Listed below are 10 single layers, each with its band gap and mean nearest-neighbour distance as calculated with PBEsol in VASP 6.6.1.

| crystal | band gap (eV) | mean nearest-neighbour distance (Å) |
|---|---|---|
| Sb2As2Te4SeS | 0.5 | 2.730 |
| VMoTe3Se | 0.0 | 2.588 |
| Fe4SeS3 | 0.0 | 2.159 |
| ZrTi2Se6 | 0.0 | 2.549 |
| HfRe2Se3S3 | 0.6 | 2.436 |
| TaSnSe2S2 | 0.0 | 2.518 |
| Nb2W2TeSe3S4 | 0.0 | 2.467 |
| Zr8Te5Se3S8 | 0.0 | 2.623 |
| NbSe2 | 0.0 | 2.588 |
| Zr2Sn2Se3S5 | 0.0 | 2.558 |

The mean nearest-neighbour distance ranges from 2.159 Å for Fe4SeS3 to 2.730 Å for Sb2As2Te4SeS. No clear connection between the band gap and the mean nearest-neighbour distance appears in these data.